## Calculated surface energy, mean nearest-neighbour distance, electron affinity and minimum direct gap of films that contain carbon

Below are surface energy, mean nearest-neighbour distance, electron affinity and minimum direct gap of 9 films that contain carbon, calculated with r2SCAN using VASP.

| crystal | crystal structure | film | surface energy (J/m²) | mean nearest-neighbour distance (Å) | electron affinity (eV) | minimum direct gap (eV) |
|---|---|---|---|---|---|---|
| CsCSN(100) | Pnma | 11.9 Å | 0.1 | 1.7909 | 0.9 | 4.90 |
| LiC(100) | Immm | 9.1 Å | 0.6 | 1.7119 | 2.5 | 3.80 |
| MgC2(001) | I4/mmm | 8.4 Å | 1.1 | 1.5678 | 4.1 | 3.10 |
| SrC2(110) | I4/mmm | 8.7 Å | 0.4 | 1.7637 | 2.7 | 2.59 |
| CaC2(010) | C2/c | 8.2 Å | 0.9 | 1.6710 | 3.1 | 2.47 |
| GeC5(11-20) | P3m1 | 8.3 Å | 0.8 | 1.5665 | 4.4 | 0.97 |
| Na2PdC2(11-20) | P-3m1 | 8.9 Å | 0.5 | 1.8950 | 2.9 | 0.84 |
| WSiC2(11-20) | R3m | 6.2 Å | 2.1 | 1.8738 | 4.6 | 0.43 |
| HfSiC2(11-20) | R3m | 4.9 Å | 1.9 | 1.9213 | 3.6 | 0.22 |

Crystals with a higher surface energy mostly have a larger electron affinity as well. HfSiC2(11-20) and GeC5(11-20) go against this: HfSiC2(11-20) has the higher surface energy of the two (1.9 J/m² against 0.8 J/m²), yet its electron affinity is smaller, 3.6 eV against 4.4 eV. The surface energy is highest for WSiC2(11-20) and lowest for CsCSN(100), at 2.1 J/m² and 0.1 J/m² respectively.